### Calculated electron affinity, ionisation energy and minimum direct gap for films that contain nitrogen

The following table gives calculated electron affinity, ionisation energy and minimum direct gap for 9 films that contain nitrogen. The calculations used LAK and were carried out with VASP 6.6.1. All calculations start from structures previously relaxed with r2SCAN.

```
crystal         crystal structure    film  electron affinity (eV)  ionisation energy (eV)  minimum direct gap (eV)
Sc4AlN5(010)                 Immm   4.4 Å                    2.28                   3.729                     1.45
ScGaN2(11-20)                P3m1   8.4 Å                    2.38                   4.527                     2.18
Li4HN(110)                 I4_1/a   8.5 Å                    1.55                   3.576                     2.07
Li2CN2(100)                I4/mmm   7.3 Å                    1.32                   5.148                     3.83
Al2PN(11-20)                  R3m   6.9 Å                    3.54                   5.545                     2.02
NbN(110)                   I4_1md   6.1 Å                    2.66                   3.005                     0.35
MgSiN2(010)                Pna2_1  16.2 Å                    2.11                   5.712                     3.81
P3N5(100)                    Imm2   3.9 Å                    4.96                   5.132                     0.29
Al2GaInN4(010)                 Cm   8.1 Å                    3.72                   5.663                     1.96
```

- The electron affinity and the minimum direct gap broadly move in opposite directions: where the electron affinity is larger, the minimum direct gap is usually smaller.
- The tendency does not hold for Al2PN(11-20) and Sc4AlN5(010). Although the electron affinity of Al2PN(11-20) is larger (3.54 eV compared with 2.28 eV), its minimum direct gap, 2.02 eV, is larger than that of Sc4AlN5(010), 1.45 eV.
- Of the crystals listed, P3N5(100) has the largest electron affinity (4.96 eV) and Li2CN2(100) the smallest (1.32 eV).